Using GPAW at the PBEsol level, the density of states near the Fermi level, surface energy and work function were worked out for 13 films that contain platinum, as the table shows.

```
crystal          crystal structure    film  DOS within 0.2 eV of the Fermi level (states/eV per atom)  surface energy (J/m²)  work function (eV)
PtMo(001)                     Pmma   9.8 Å                                                        0.9                  2.547                5.22
CePt2Si2(100)               P4/nmm   6.3 Å                                                        1.9                  1.625                4.16
ZrPt(001)                     Cmcm  10.7 Å                                                        0.8                  2.130                4.13
Cu3Pt(010)                    C2/m   4.1 Å                                                        0.5                  2.038                4.81
Al3NiPtRh(100)                Amm2   8.5 Å                                                        0.4                  1.493                4.86
Co5Pt(001)                    P2/m  18.4 Å                                                        1.1                  2.700                5.22
PtRh(10-10)                   R-3m   3.9 Å                                                        1.9                  2.392                5.35
Pt2Mo(010)                    Immm   3.9 Å                                                        1.4                  2.998                5.61
CoPtSi4(101)                P4/mmm   9.6 Å                                                        0.2                  1.217                4.97
LiMg2Pt(110)               Heusler   9.0 Å                                                        0.4                  1.080                3.92
BaZnGaPt(11-20)                R3m   8.8 Å                                                        0.7                  0.833                3.13
ZnCdPt2(110)                P4/mmm   8.2 Å                                                        0.4                  1.629                4.64
PtGe(001)                     Pnma  12.1 Å                                                        0.3                  1.383                4.64
```

Where the work function was larger, the surface energy was usually higher too. The tendency did not hold for CoPtSi4(101) and ZrPt(001). Although CoPtSi4(101) had the larger work function, 4.97 eV against 4.13 eV, its surface energy was lower (1.217 J/m² against 2.130 J/m²). Among these crystals, Pt2Mo(010) had the highest surface energy, at 2.998 J/m², and BaZnGaPt(11-20) the lowest, at 0.833 J/m².